Table of maximum shift of a host atom, defect formation energy and outward shift of the neighbours for nitrogen vacancies in crystals that contain nitrogen

This table holds 7 nitrogen vacancies in crystals that contain nitrogen. Each row gives the maximum shift of a host atom, defect formation energy and outward shift of the neighbours, calculated with PET-OMAD-S in UPET.

```
crystal,crystal structure,defect,max. shift of a host atom (Å),defect formation energy (eV),mean outward shift of neighbours (Å)
AlIn2N3,Imm2,"N vacancy (next to 1 Al), cell of 29 atoms",0.20,1.6,0.204
ScHf6N8,Fm-3m,"N vacancy (5-fold site), cell of 59 atoms",0.12,3.7,0.100
W3Mo5N8,Cm,"N vacancy (site 5 of 6), cell of 31 atoms",0.13,2.2,-0.028
ZrHfTiN3,P3m1,"N vacancy (next to 3 Hf and 3 Ti), cell of 23 atoms",0.08,3.1,0.049
YSc5N6,C2/m,"N vacancy (next to 6 Sc), cell of 35 atoms",0.12,3.8,0.095
HfTi2NbN4,C2/m,"N vacancy (next to 2 Hf, 1 Nb and 3 Ti), cell of 31 atoms",0.09,2.8,0.033
Ta2Nb3N5,P-6m2,"N vacancy (site 1 of 3), cell of 39 atoms",0.03,4.0,0.007
```

The defect formation energy and the maximum shift of a host atom tend to move in opposite directions. A higher defect formation energy usually goes with a smaller maximum shift of a host atom. The N vacancy in ZrHfTiN3 has a defect formation energy of 3.1 eV and a maximum shift of a host atom of 0.08 Å. The N vacancy in YSc5N6 has a higher defect formation energy, 3.8 eV. Its maximum shift of a host atom, 0.12 Å, is nonetheless larger. This pair goes against the trend. The N vacancy in AlIn2N3 shows the lowest defect formation energy, 1.6 eV. The N vacancy in Ta2Nb3N5 shows the highest, 4.0 eV. Here the defects are neutral. We give their energies for atoms exchanged with the pure elements.